With r2SCAN in VASP, the ionisation energy, electron affinity and band gap were calculated for 13 films with (110) faces that contain silicon. The results are listed in the table. Relaxation of the structures was done beforehand, with PBEsol.

```
crystal,crystal structure,film,ionisation energy (eV),electron affinity (eV),band gap (eV)
SiGeO4(110),I4_1md,6.5 Å,8.931,5.399,3.532
SiO2(110),C222_1,4.4 Å,8.760,2.397,6.363
ZrSiO4(110),–,"9 Å, O at the surface",8.192,3.374,4.818
Si3SO5(110),–,"11 Å, S at the surface",7.381,3.851,3.530
Lu2Si2O7(110),C2/m,15.8 Å,6.976,2.138,4.839
Si3SeO5(110),–,"11 Å, Se at the surface",6.785,3.776,3.008
Mg2HgSi3N6(110),–,"10 Å, Hg at the surface",5.793,3.305,2.488
SiTe2(110),I-42d,20.0 Å,5.652,4.521,1.131
MgSiN2(110),I-42d,9.8 Å,5.537,2.396,3.141
MgSiAs2(110),I-42d,10.5 Å,5.416,4.281,1.135
SiC(110),zinc blende,"9.3 Å, H-capped",5.313,2.905,2.408
Si(110),C2/m,"13.9 Å, H-capped",4.842,3.594,1.248
SiGe(110),zinc blende,"9.8 Å, H-capped",4.675,3.354,1.321
```

The ionisation energy and the band gap tend to rise together. A higher ionisation energy is mostly found with a larger band gap. SiTe2(110) is an exception. Its ionisation energy is higher than that of SiC(110) (5.652 eV against 5.313 eV). Yet its band gap, 1.131 eV, is smaller than that of SiC(110), 2.408 eV.